Here we compare 17 films with (110) faces that contain nitrogen by their density of states near the Fermi level and work function. Every value comes from a PBEsol calculation in VASP 6.6.1.

```
crystal         crystal structure                    film  DOS within 0.2 eV of the Fermi level (states/eV per atom)  work function (eV)
Al2In3N5(110)                   –  8 Å, Al at the surface                                                      0.239               5.052
InN(110)                rock salt                   6.6 Å                                                      0.190               4.588
Ti2SnBrN3(110)             P4/mmm                  10.8 Å                                                      0.407               4.514
WMoN2(110)                   Pmm2                   9.1 Å                                                      0.663               3.920
HfN(110)                rock salt                   4.8 Å                                                      0.640               3.720
TiVCN(110)                 P4/mmm                   8.3 Å                                                      0.567               3.693
Hf3AlN(110)                  Cmcm                  12.6 Å                                                      0.747               3.501
SrZn2N2(110)                 P2/m                  10.2 Å                                                      0.086               3.252
ScN(110)                rock salt                  11.1 Å                                                      0.076               3.179
HfTiCN(110)                P4/mmm                   6.6 Å                                                      0.303               3.162
HfTi2CN2(110)              I4/mmm                   8.8 Å                                                      0.301               3.083
NbVN2(110)                 Cmc2_1                   7.9 Å                                                      0.657               2.950
Ti4CN3(110)                P4/mmm                   4.2 Å                                                      0.477               2.930
ZrTaCN(110)                P4/mmm                   4.5 Å                                                      0.468               2.914
HfTi2N2O(110)                I4mm                   4.3 Å                                                      0.508               2.646
GdN(110)                rock salt                   8.7 Å                                                      0.159               2.426
ZrHfN2(110)                P4/mmm                   9.1 Å                                                      0.398               2.216
```

The work functions scatter without a clear trend when we order the crystals by density of states near the Fermi level. Al2In3N5(110) has the largest work function in the table, 5.052 eV, while ZrHfN2(110) has the smallest, 2.216 eV.